For 7 crystals with the rock-salt structure that contain oxygen, the table gives the Fermi velocity and density of states near the Fermi level as calculated with PBEsol in FLEUR. Before the calculations, each structure was relaxed with PBE. Mean atomic masses are taken from the formulas, not from the calculations.

| crystal | mean atomic mass (u) | mean Fermi velocity (×10⁵ m/s) | DOS within 0.2 eV of the Fermi level (states/eV per atom) |
|---|---|---|---|
| TbO | 87.46 | 0.81 | 3.23 |
| SmO | 83.18 | 0.56 | 3.68 |
| LaO | 77.45 | 6.79 | 0.52 |
| YO | 52.45 | 8.46 | 0.41 |
| CuO | 39.77 | 4.59 | 0.75 |
| CoO | 37.47 | 1.11 | 1.94 |
| TiO | 31.93 | 5.39 | 0.63 |

The ranking by density of states near the Fermi level is exactly the reverse of the ranking by Fermi velocity.